A computational survey of volume per atom, transverse speed of sound, longitudinal speed of sound and maximum zone-centre phonon frequency without LO shift in crystals that contain niobium

For 15 crystals that contain niobium, the volume per atom, transverse speed of sound, longitudinal speed of sound and maximum zone-centre phonon frequency without LO shift were determined by calculation. The method was PBEsol and the code was the unnamed code.

```
crystal     structure  volume per atom (Å³)  transverse speed of sound (km/s)  longitudinal speed of sound (km/s)  max. phonon at Γ, no LO shift (cm⁻¹)
TaNb        CsCl type                17.589                              2.00                                 4.5                                   196
Nb8Au          I4/mmm                17.466                              2.32                                 5.1                                   235
Ta2NbMo3       P4/mmm                16.300                              2.68                                 5.4                                   256
TaNbP2           Pmma                15.720                              2.77                                 5.7                                   398
NbMo2       CdI2 type                15.959                              3.22                                 6.2                                   238
Li2NbBiO6        P4/m                12.020                              3.59                                 6.4                                   787
NbRh3      Cu3Au type                14.214                              3.75                                 6.5                                   220
Nb2AsP           Imm2                16.343                              3.81                                 6.7                                   377
Ti7NbC4           R3m                13.120                              3.79                                 7.0                                   728
Nb2O5            Pmmn                13.901                              3.46                                 7.2                                   964
Ta2NbC3        I4/mmm                10.969                              4.38                                 7.3                                   644
Nb2Si2CN         P4mm                11.408                              4.55                                 8.0                                   638
NbAlO4           C2/m                11.752                              4.24                                 8.2                                   921
NbAlO4           P2_1                 9.772                              4.59                                 8.4                                   821
NbMo2CN2         P3m1                10.270                              4.96                                 8.6                                   697
```

The longitudinal speed of sound and the volume per atom broadly move in opposite directions: where the former is higher, the latter is usually smaller. One exception is Nb2AsP relative to TaNbP2. The longitudinal speed of sound is 6.7 km/s for Nb2AsP and 5.7 km/s for TaNbP2, but the volume per atom of Nb2AsP, 16.343 Å³, is larger than the 15.720 Å³ of TaNbP2.